This table holds calculated surface energy and work function of 13 films with (100) faces. Method: PBE, program: Quantum ESPRESSO 7.5.

```
crystal       crystal structure    film  surface energy (J/m²)  work function (eV)
Zr5HfN6(100)               C2/m  13.8 Å                   1.41                 2.2
ZrTiN(100)               Pmn2_1   6.4 Å                   2.22                 3.1
Zr3Si2(100)              P4/mbm   3.6 Å                   2.26                 3.6
NbMo(100)                  Cmmm   4.8 Å                   2.96                 3.6
YScInN3(100)               Imm2   5.0 Å                   2.21                 3.8
TaW(100)                   P2/m   6.6 Å                   3.33                 3.9
NbMo2(100)                 Fmmm   8.0 Å                   3.09                 4.0
InSb(100)                 I-4m2  17.9 Å                   0.31                 4.2
WMoN2(100)                 Imm2   5.7 Å                   1.77                 4.4
Co2SiGe(100)               P2_1   9.1 Å                   1.43                 4.5
TiTaRu2(100)               Pmma   8.9 Å                   2.19                 4.6
TaNbAsP(100)               Imm2   6.7 Å                   2.33                 4.6
FePd3(100)                 Pmmn   6.7 Å                   1.45                 5.0
```

Work function ranges from 2.2 eV for Zr5HfN6(100) to 5.0 eV for FePd3(100). In this table the surface energy and the work function show no clear relation. Averaged over the 3 crystals that contain zirconium, the work function is 3.0 eV. The remaining crystals average 4.3 eV. The surface energy barely separates Zr5HfN6(100) from Co2SiGe(100) (1.41 J/m², 1.43 J/m²). The work function does: 2.2 eV for Zr5HfN6(100), 4.5 eV for Co2SiGe(100).